## Comparing point defects in crystals that contain lithium by distance to the site's neighbours, maximum atomic spin moment and change in volume per atom

Here are 10 point defects in crystals that contain lithium with their distance to the site's neighbours, maximum atomic spin moment and change in volume per atom. Every value comes from a PBE calculation run in VASP.

```
crystal    crystal structure                      defect  mean distance to neighbours (Å)  max. spin moment of an atom (μB)  change in volume (%)
Li2VAlO4                P2/m  Sn-doped, cell of 32 atoms                           2.0910                             1.998                 4.826
LiCo2               P6_3/mmc                    12.5% Ni                           2.4063                             1.691                 0.114
Li4ZnH3N3               Imm2                     8.33% C                           1.1114                             0.329                 1.138
LiYS2                   R-3m                    14.3% Ti                           2.5514                             0.729                −2.525
Li2PdO2                 Immm                       10% N                           2.0573                             0.347                 0.863
LiCoO2                P4/mmm                     12.5% F                           2.0713                             2.080                 2.348
K8LiAlP4                C2/m                      25% Ge                           2.5490                             0.310                 4.537
LiVNiO4                 Cmcm  Pb-doped, cell of 28 atoms                           2.4004                             1.447                 8.022
LiFeO2              I4_1/amd                    12.5% Mg                           2.0603                             3.531                 3.099
LiAsO3                   R-3                      25% Sn                           2.0652                             0.154                 5.950
```

Sorting the crystals by change in volume per atom does not bring any clear order to their distances to the site's neighbours.